### Defect formation energy and maximum gap near the Fermi level of point defects in crystals that contain caesium

Using GPAW with LDA, the defect formation energy and maximum gap near the Fermi level were calculated for 7 point defects in crystals that contain caesium, and the results are collected in the table below.

```
crystal	crystal structure	defect	defect formation energy (eV)	max. gap near the Fermi level (eV)
Cs2SnCl6	Fm-3m	H interstitial, cell of 37 atoms	0.916	1.78
CsICl2	R-3m	Cl vacancy, cell of 31 atoms	2.002	1.20
CsPbBr3	I4/mcm	Pb vacancy, cell of 29 atoms	2.982	2.11
Cs4WSeO6	P3	Cs vacancy (site 4 of 4), cell of 35 atoms	3.190	2.45
CsPb2Br5	I4/mcm	Br vacancy (4-fold site), cell of 31 atoms	3.489	2.44
Cs2ICl	R-3m	Cs vacancy, cell of 27 atoms	4.621	3.99
CsCl	Cmmm	Cl vacancy, −3% biaxial strain in the (110) plane, cell of 31 atoms	4.838	4.24
```

On the whole, the defect formation energy tends to be higher where the maximum gap near the Fermi level is larger. An exception is the H interstitial in Cs2SnCl6: its maximum gap near the Fermi level is larger than that of the Cl vacancy in CsICl2 (1.78 eV against 1.20 eV), yet its defect formation energy is lower (0.916 eV against 2.002 eV).

The defects are neutral, and their energies are given for atoms exchanged with the pure elements.